Computed band gaps for crystals that contain magnesium

For 7 crystals that contain magnesium, the table lists band gaps. These are calculated values, obtained with r2SCAN+D3(BJ) in GPAW. The structures had already been relaxed with PBEsol before any of these calculations. The mean atomic mass isn't a calculated result, of course: it follows directly from the formula.

```
crystal	structure	mean atomic mass (u)	band gap (eV)
MgSiN2	Pna2_1	20.1	4.788
MgSiN2	I-42d	20.1	4.066
MgTe	zinc blende	76.0	3.176
MgZnO2	Pmm2	30.4	2.063
MgZnHgS3	P3m1	64.4	1.422
MgZnPI	P3m1	61.9	1.320
SrMg2Bi2	P-3m1	110.8	1.223
```

The band gap ranges from 1.223 eV for SrMg2Bi2 up to 4.788 eV for MgSiN2 (Pna2_1). On the whole, crystals with a higher mean atomic mass have a smaller band gap, though not without exceptions. There are exceptions, such as MgTe compared with MgZnPI. The mean atomic mass is higher for MgTe, at 76.0 u rather than 61.9 u, and yet the band gap is larger, at 3.176 eV rather than 1.320 eV. The mean band gap is 1.602 eV for the 3 crystals that contain zinc and 3.313 eV for all the others.